The table below gives the density of states near the Fermi level and maximum atomic spin moment for 9 point defects in crystals that contain cobalt, all of them calculated with optB88-vdW in SIESTA 5.4.2. For the geometries, I used structures relaxed beforehand with a different method, PBEsol.

| crystal | crystal structure | defect | DOS within 0.4 eV of the Fermi level (states/eV per atom) | max. spin moment of an atom (μB) |
|---|---|---|---|---|
| Al4Co3Ir | P4/mmm | 16.7% Mn | 0.519 | 0.5 |
| CdCoAs | P4/nmm | As interstitial, cell of 25 atoms | 0.604 | 0.1 |
| Al2CoNi | P2/m | Pd-doped, cell of 32 atoms | 0.731 | 0.5 |
| CoCu2Pt3 | P3m1 | 16.7% Ir | 0.836 | 1.8 |
| AlCo | R-3m | Ga-doped, cell of 32 atoms | 0.891 | 0.6 |
| Fe2Co3Ni3 | P-4m2 | 16.7% Li | 0.918 | 2.6 |
| Co3Cu3Pt2 | P-4m2 | 12.5% Ag | 1.006 | 1.7 |
| Fe3Co2Ni | P4/mmm | Co-on-Ni antisite, cell of 24 atoms | 1.006 | 2.7 |
| Co7Ir3 | P3m1 | 4.76% Ni | 1.159 | 1.6 |

- At 1.159 states/eV per atom, the density of states near the Fermi level of Co7Ir3 with 4.76% Ni is the highest in the table. The lowest density of states near the Fermi level, 0.519 states/eV per atom, belongs to Al4Co3Ir with 16.7% Mn.
- As a rule, though not without exception, a crystal with a higher density of states near the Fermi level also has a larger maximum atomic spin moment here.
- The trend breaks down for Co7Ir3 with 4.76% Ni relative to Fe2Co3Ni3 with 16.7% Li. Its density of states near the Fermi level is higher, at 1.159 states/eV per atom against 0.918 states/eV per atom, but its maximum atomic spin moment is smaller, at 1.6 μB against 2.6 μB.
- The mean density of states near the Fermi level is 0.714 states/eV per atom among the 3 crystals that contain aluminium and 0.921 states/eV per atom among those that do not.